**The band gaps of crystals with the zinc-blende structure**

This table holds calculated values, not measured ones: the band gaps of 9 crystals with the zinc-blende structure, obtained with WC in FLEUR. The crystal structures used here had already been relaxed with PBEsol. The column for mean atomic mass needs no calculation. It follows from the formula of each crystal.

| crystal | mean atomic mass (u) | band gap (eV) |
|---|---|---|
| HfC | 95 | 0.199 |
| NiSb | 90 | 0.000 |
| CuCl | 49 | 0.531 |
| ZrC | 52 | 0.412 |
| TiC | 30 | 0.360 |
| HgS | 116 | 0.000 |
| SnC | 65 | 0.754 |
| HgTe | 164 | 0.000 |
| InSb | 118 | 0.000 |

On the whole, the band gap is smaller where the mean atomic mass is higher, though not in every case. The tendency does not hold for SnC and TiC. The mean atomic mass of SnC is 65 u and that of TiC is 30 u, but the band gap of SnC, 0.754 eV, is larger than the 0.360 eV of TiC.

Going down a group does not change the band gap in one direction here: TiC 0.360 eV, ZrC 0.412 eV, HfC 0.199 eV. The 4 crystals that contain carbon have a mean band gap of 0.431 eV, the others one of 0.106 eV.